## A table of maximum atomic spin moment and density of states near the Fermi level for point defects in crystals that contain niobium

For 7 point defects in crystals that contain niobium, the maximum atomic spin moment and density of states near the Fermi level were computed with r2SCAN in VASP, and the results appear in the table. Before these calculations, the crystal structures had been relaxed with PBEsol.

| crystal | crystal structure | defect | max. spin moment of an atom (μB) | DOS within 0.4 eV of the Fermi level (states/eV per atom) |
|---|---|---|---|---|
| NbAl3 | I4/mmm | 20% Mn | 2.81 | 0.16 |
| Nb3Sn | Pm-3n | Cr-doped, cell of 32 atoms | 2.81 | 0.99 |
| TaNbMn4 | F-43m | Nb vacancy, cell of 23 atoms | 1.80 | 0.96 |
| NbS2 | – | V-doped, sheet, cell of 36 atoms | 1.55 | 0.46 |
| TiTa2NbCo8 | P3m1 | 12.5% Al | 1.50 | 1.14 |
| TiNbCo4 | F-43m | Nb vacancy, cell of 23 atoms | 1.47 | 1.12 |
| Nb3ReSe8 | – | Se vacancy (site 3 of 4), sheet, cell of 35 atoms | 0.34 | 0.29 |

No clear link between the density of states near the Fermi level and the maximum atomic spin moment emerged from these values.